Here are Young's modulus, minimum optical phonon frequency and transverse speed of sound for 12 crystals that contain phosphorus. Every value was calculated with GFN1-xTB, using tblite.

```
crystal      structure  Young's modulus (GPa)  min. optical phonon at Γ (cm⁻¹)  transverse speed of sound (km/s)
Al4SbP3          P-43m                     82                             74.4                              3.21
B4SbAs2P           R3m                    274                             81.8                              4.66
Al4SbAsP2        P-42m                     63                             51.3                              2.63
Al3Ga3AsP5          P1                     90                             85.3                              3.31
InB3P4           I-42m                    160                            108.0                              4.11
In4BiAsP2          R3m                     43                             12.0                              1.70
Al2Ga2InP5          Cm                     93                             61.8                              3.26
B5SbAs2P2          R3m                    281                             73.0                              4.93
In6P5N            C222                     68                             52.3                              2.31
GaIn4AsP4          R3m                     65                             24.8                              2.27
Al4Ga4As3P5         Cm                     88                             54.0                              3.10
In4AsP3             Cm                     60                             32.8                              2.13
```

There is a tendency for transverse speed of sound and Young's modulus to rise together: where the transverse speed of sound is higher, the Young's modulus is usually higher too. Al4SbP3 goes against this: its transverse speed of sound is higher than that of Al4Ga4As3P5 (3.21 km/s against 3.10 km/s), yet its Young's modulus is lower, 82 GPa against 88 GPa. B5SbAs2P2 has the highest Young's modulus here (281 GPa), and In4BiAsP2 the lowest (43 GPa). Splitting the table, the 3 crystals that contain boron average 238 GPa in Young's modulus, and the others 72 GPa.

Calculations like these do not show whether all of these crystals can actually be made, and some exist only on paper.